Below are 9 crystals of space group C2/m. Their Debye temperature, bulk modulus and Young's modulus were calculated using PBEsol as implemented in the unnamed code.

```
crystal     elastic Debye temperature (K)  bulk modulus (GPa)  Young's modulus (GPa)
Ti2NiS4                             511.0               104.9                 160.94
NaIn3Ag2S6                          272.4                69.3                  70.48
Li3Ag5O4                            191.9                53.9                  32.28
SrCaZn4P4                           397.5                72.7                 114.27
SiC                                1046.6               199.2                 365.80
Ga2HgSe2                            147.5                21.0                  28.09
Ti2FeSe2S2                          500.5               117.8                 199.61
Ta4NbMo                             270.2               212.5                 173.23
NiCuPd2Sn4                          255.9               115.8                 100.41
```

In most cases a crystal with a higher bulk modulus also has a higher Young's modulus. The tendency does not hold for Ta4NbMo against SiC: the bulk modulus is higher for Ta4NbMo (212.5 GPa against 199.2 GPa), whereas its Young's modulus is lower (173.23 GPa against 365.80 GPa). The highest bulk modulus belongs to Ta4NbMo (212.5 GPa), the lowest bulk modulus to Ga2HgSe2 (21.0 GPa). These calculations say nothing about whether every crystal here can be made, and some are known only on paper.